**Shear modulus, elastic constant C11 and Debye temperature for a set of crystals of space group P6_3/mmc**

We calculated shear modulus, elastic constant C11 and Debye temperature for 10 crystals of space group P6_3/mmc. The method was PET-OMat-S, and the program was UPET.

| crystal | shear modulus (GPa) | C11 (GPa) | elastic Debye temperature (K) |
|---|---|---|---|
| Na3As | 12 | 42 | 258 |
| Na2Pt | 11 | 53 | 158 |
| Co3Ag | 36 | 169 | 283 |
| TiAs | 68 | 177 | 437 |
| Al3Rh | 52 | 219 | 433 |
| TiRe2 | 51 | 351 | 253 |
| V3AlC2 | 145 | 359 | 785 |
| Co2Mo | 109 | 360 | 480 |
| Nb2Co3Ru | 86 | 360 | 422 |
| Ta3Al3C5 | 128 | 373 | 550 |

The highest Debye temperature belongs to V3AlC2. The lowest belongs to Na2Pt. The shear modulus and the Debye temperature tend to rise together. TiRe2 and Na3As go against the tendency. The shear modulus is higher for TiRe2, at 51 GPa against 12 GPa. Its Debye temperature is still lower, at 253 K against 258 K. For the 3 crystals that contain aluminium, the mean Debye temperature is 589 K. For the rest it is 327 K.